The surface energy relative to the bulk and H2, electron affinity, ionisation energy and band gap of films that contain silicon, as calculated

Here are 11 films that contain silicon with their surface energy relative to the bulk and H2, electron affinity, ionisation energy and band gap, calculated with PBE using VASP.

```
crystal,crystal structure,film,surface energy against bulk and H2 (J/m²),electron affinity (eV),ionisation energy (eV),band gap (eV)
SiSn(0001),P-6m2,"21.1 Å, H-capped",0.41,4.2,4.376,0.1
Si3GeSn2(010),Cm,"8.2 Å, H-capped",0.15,3.6,4.562,0.9
SiGe5(010),Imm2,"6.1 Å, H-capped",0.32,3.5,4.751,1.2
Si2Ge3Sn(100),I-4m2,"8.2 Å, H-capped",0.25,3.5,4.410,0.9
Si3Ge(100),P2/m,"6.4 Å, H-capped",0.17,3.5,4.858,1.3
SiGe3(11-20),P3m1,"10.0 Å, H-capped",0.27,3.4,4.568,1.1
Si5Ge(100),Imm2,"5.8 Å, H-capped",0.16,3.4,4.842,1.5
SiGe3Sn2(11-20),P3m1,"4.2 Å, H-capped",0.27,3.4,4.980,1.6
Si2Sn(110),Imma,"5.8 Å, H-capped",0.16,3.1,5.225,2.1
SiGe(110),zinc blende,"4.0 Å, H-capped",0.20,2.9,5.042,2.2
SiC(11-20),wurtzite,"4.6 Å, H-capped",-0.04,1.8,5.484,3.7
```

There is a tendency for a larger electron affinity to come with a smaller band gap. Si3Ge(100) doesn't follow this. Its electron affinity is larger than that of SiGe3(11-20) (3.5 eV against 3.4 eV), yet its band gap, 1.3 eV, is larger than the 1.1 eV of SiGe3(11-20).